**Computed work function, density of states near the Fermi level and surface energy of films that contain copper**

Using GPAW with PBE, I obtained work function, density of states near the Fermi level and surface energy for 8 films that contain copper. These are listed in the table.

```
crystal,crystal structure,film,work function (eV),DOS within 0.2 eV of the Fermi level (states/eV per atom),surface energy (J/m²)
CaLaCu4Ge4(010),C2/m,8.4 Å,3.968,0.4,1.132
Al2Cu(100),I4/mcm,6.1 Å,4.509,0.4,1.254
MgAl2Cu(001),Cmcm,7.1 Å,3.927,0.4,1.298
Hf4CuAu(100),C2/m,17.2 Å,3.920,1.2,2.639
Zr2CuOs(110),P4/mmm,9.2 Å,3.956,0.8,1.613
Cu3Sn(0001),P6_3/mmc,4.3 Å,4.364,0.5,0.884
LiCuSn2(11-20),P-3m1,8.5 Å,4.052,0.4,0.654
InCuAuSb(11-20),P3m1,8.6 Å,4.471,0.5,0.664
```

- Of all the crystals, Hf4CuAu(100) has the highest surface energy, at 2.639 J/m², and LiCuSn2(11-20) has the lowest, at 0.654 J/m².
- In most cases a higher surface energy goes along with a smaller work function.
- This does not hold for Al2Cu(100) and LiCuSn2(11-20). Although Al2Cu(100) has the higher surface energy (1.254 J/m² against 0.654 J/m²), its work function of 4.509 eV is larger than that of LiCuSn2(11-20), 4.052 eV.